For 15 point defects in crystals that contain platinum, the change in volume per atom and density of states near the Fermi level were calculated with rev-vdW-DF2 in VASP, and the table gathers the results.

| crystal | crystal structure | defect | change in volume (%) | DOS within 0.4 eV of the Fermi level (states/eV per atom) |
|---|---|---|---|---|
| PtSeS | P3m1 | 25% N | -6.02 | 0.267 |
| Pt3SeS5 | P3m1 | 8.33% Fe | -1.90 | 0.210 |
| HfPtTe2S2 | Pm | Se-doped, cell of 24 atoms | 0.93 | 0.241 |
| Pt5Se7S3 | P3m1 | 14.3% Br | 1.66 | 0.330 |
| PtPBr | P3m1 | O-doped, cell of 27 atoms | -3.57 | 0.229 |
| TiPtS4 | P-3m1 | Fe-doped, cell of 24 atoms | -2.66 | 0.303 |
| PtTe | R-3m | 25% P, +1% biaxial strain in the (0001) plane | -4.89 | 0.427 |
| Pt4Se5S3 | P3m1 | Nb-doped, cell of 36 atoms | 2.03 | 0.241 |
| Pt2TeSeS2 | P3m1 | Cl-doped, cell of 24 atoms | 0.13 | 0.331 |
| PtGeSb2Te5 | P3m1 | In-doped, cell of 36 atoms | 1.09 | 0.506 |
| ZrPt2Se6 | P-3m1 | V-doped, cell of 36 atoms | -1.89 | 0.248 |
| PtTeSe | C2/m | 25% In | 3.67 | 0.349 |
| NiPtTe2 | R3m | 14.3% Fe, +1% biaxial strain in the (0001) plane | 0.17 | 0.577 |
| Pt2Se3S | Pm | Ga-doped, cell of 24 atoms | 0.67 | 0.217 |
| PdPtTe2 | R3m | 25% As | -4.39 | 0.506 |

Pt3SeS5 with 8.33% Fe has the lowest density of states near the Fermi level in the set, 0.210 states/eV per atom, while that of NiPtTe2 with 14.3% Fe is the highest, at 0.577 states/eV per atom. In this table, density of states near the Fermi level and change in volume per atom show no clear relation. Among the 7 crystals that contain tellurium, the mean density of states near the Fermi level is 0.420 states/eV per atom, compared with 0.256 states/eV per atom among the others.